**Calculated volume per atom, transverse speed of sound and elastic constant C12 of crystals of three elements**

The table below covers 9 crystals of three elements. For each one it gives the volume per atom, transverse speed of sound and elastic constant C12 as I computed them with PBEsol in VASP 6.6.1.

```
crystal      structure  volume per atom (Å³)  transverse speed of sound (km/s)  C12 (GPa)
TiNb2C3          P-3m1                10.652                              5.53     147.64
V2CrFe          P4/mmm                11.574                              3.60     146.48
Ti2TaSi2        P4/mbm                14.944                              4.04      98.33
AlCuAg            P3m1                14.547                              2.28      97.14
ScAuSi    half-Heusler                19.083                              2.53      95.37
TlCuSe2          I-42d                25.169                              1.64      49.49
LiAgCl2            R3m                22.707                              1.15      23.50
NaAlGe    half-Heusler                20.937                              3.23      19.44
BaICl           P4/nmm                34.008                              1.65      19.08
```

The elastic constant C12 and the volume per atom run against each other fairly well: a higher elastic constant C12 mostly means a smaller volume per atom, with some exceptions. I'd point to TlCuSe2 and NaAlGe as one exception. The elastic constant C12 is 49.49 GPa for TlCuSe2 and 19.44 GPa for NaAlGe, while the volume per atom is 25.169 Å³ for TlCuSe2 and 20.937 Å³ for NaAlGe, so the volume per atom of TlCuSe2 is larger despite its higher elastic constant C12.